# Crystals of two elements: volume per atom and band gap

Let's start with the table. It has 12 crystals of two elements, and the volume per atom and band gap for each come from calculations with BLYP+D3(BJ) in VASP.

| crystal | structure | volume per atom (Å³) | band gap (eV) |
|---|---|---|---|
| MgS | rock salt | 16.8 | 3.1 |
| SrO | rock salt | 17.1 | 3.4 |
| PbF2 | fluorite | 17.8 | 4.5 |
| MgSe | rock salt | 19.5 | 1.9 |
| ZnS | P6_3mc | 19.6 | 2.2 |
| ZnS | wurtzite | 19.6 | 2.3 |
| TiTe2 | CdI2 type | 25.5 | 0.0 |
| PbS | R3m | 26.7 | 0.6 |
| CuI | zinc blende | 26.8 | 1.4 |
| PbSe | rock salt | 29.3 | 0.5 |
| KBr | rock salt | 34.5 | 4.6 |
| KI | CsCl type | 37.3 | 3.6 |

For band gap and volume per atom, there's no clear pattern across the table. The band gap spans from 0.0 eV for TiTe2 up to 4.6 eV for KBr.